For 17 crystals that contain zirconium, the elastic constant C12 and Grüneisen parameter were calculated with PET-OMAD-S using UPET 0.3.1, and the results are collected in the table below. Of the quantities tabulated, only the mean atomic mass is obtained from the formula rather than calculated.

```
crystal      structure  mean atomic mass (u)  C12 (GPa)  Grüneisen parameter at 300 K
ZrO2          P4_2/nmc                    41        207                          1.93
Zr2HfCN2        I4/mmm                    67        191                          1.55
Zr2HfC3         I4/mmm                    66        176                          1.19
ZrGeO4          I4_1/a                    38        171                          1.10
ZrW2       cubic Laves                   153        167                          1.19
ZrTiN2           P-6m2                    42        146                          1.89
ZrTiN2            R-3m                    42        135                          1.84
Zr3TiH8         I4/mmm                    27        132                          1.69
ZrNi2Sn        Heusler                    82        129                          2.75
ZrPtGe    half-Heusler                   120        120                          1.46
ZrTiO4        I4_1/amd                    34        107                          0.72
ZrInCu2        Heusler                    83        101                          2.05
Zr4CN3           Pm-3m                    52         95                          1.66
Zr3Au            Pm-3n                   118         67                          1.63
ZrAl3       Cu3Au type                    43         66                          1.86
ZrCoBi    half-Heusler                   120         60                          1.48
Zr3Sn            Pm-3n                    98         53                          1.71
```

There is no evident trend linking the Grüneisen parameter to the elastic constant C12 across these entries. If the table is divided according to whether the crystals contain oxygen, the 3 that do have a mean Grüneisen parameter of 1.25 and the rest 1.71. Of the crystals listed, ZrNi2Sn has the largest Grüneisen parameter, at 2.75, and ZrTiO4 the smallest Grüneisen parameter, at 0.72.